**Crystals of two elements: calculated maximum atomic spin moment and mean nearest-neighbour distance**

We calculated the maximum atomic spin moment and mean nearest-neighbour distance of 10 crystals of two elements with PBEsol in Quantum ESPRESSO 7.5. The results are collected in the table. The mean atomic mass is derived from the composition and does not depend on the calculations.

```
crystal           max. spin moment of an atom (μB)  mean atomic mass (u)  mean nearest-neighbour distance (Å)
TiHg (P4/nmm)                                  0.2                124.23                               2.8274
CoPt (WC type)                                 2.0                127.01                               2.6108
FePt (CsCl type)                               3.0                125.46                               2.6074
FeSb (NiAs type)                               1.3                 88.80                               2.5337
NiPt (P-3m1)                                   0.9                126.89                               2.5093
Co2Pd (Immm)                                   1.8                 74.76                               2.4869
MnNi3 (P-6m2)                                  0.6                 57.75                               2.4217
Fe3Ni2 (R-3m)                                  2.7                 56.98                               2.3978
CoSe2 (Pa-3)                                   0.0                 72.29                               2.3677
Mn2O3 (Cmcm)                                   3.1                 31.57                               1.8967
```

In this set, Mn2O3 has the smallest mean nearest-neighbour distance, 1.8967 Å, and TiHg the largest, 2.8274 Å. As a tendency, the mean nearest-neighbour distance is larger for the crystals with a higher mean atomic mass. NiPt and TiHg run against this tendency. The mean atomic mass is 126.89 u for NiPt and 124.23 u for TiHg, but the mean nearest-neighbour distance of NiPt, 2.5093 Å, is smaller than that of TiHg, 2.8274 Å.